Listed here are electron affinity and minimum direct gap for 11 films that contain oxygen. They were obtained from calculations with GPAW 26.7.0 at the HSE06@PBE level. The input structures were relaxed with PBE prior to this work.

| crystal | crystal structure | film | electron affinity (eV) | minimum direct gap (eV) |
|---|---|---|---|---|
| ZnSn2O5(001) | Cmcm | 10.4 Å | 5.801 | 2.32 |
| SnO2(100) | rutile | 9.6 Å | 6.460 | 2.98 |
| MgO(110) | rock salt | 9.0 Å | 2.408 | 3.62 |
| ZrGeO4(100) | Cmmm | 9.9 Å | 6.610 | 2.21 |
| Li2CO3(001) | C2/c | 5.8 Å | 0.770 | 6.81 |
| AlPO4(001) | P2_1 | 9.0 Å | 3.627 | 5.65 |
| BaSrO2(110) | P4/mmm | 5.4 Å | 1.088 | 3.00 |
| ZrO2(010) | P2_1/c | 5.2 Å | 1.395 | 3.70 |
| LiNO2(110) | Imm2 | 13.9 Å | 3.545 | 4.04 |
| AlInO3(010) | Cc | 9.2 Å | 4.252 | 3.69 |
| YAlO3(11-20) | R-3c | 10.6 Å | 2.105 | 5.67 |

In general, the electron affinity is smaller where the minimum direct gap is larger. The relation is a tendency, not a rule. AlPO4(001) and BaSrO2(110) do not follow this tendency. AlPO4(001) has the larger minimum direct gap (5.65 eV against 3.00 eV), but its electron affinity (3.627 eV) is larger than that of BaSrO2(110) (1.088 eV). The largest minimum direct gap in the table belongs to Li2CO3(001) (6.81 eV), the smallest to ZrGeO4(100) (2.21 eV).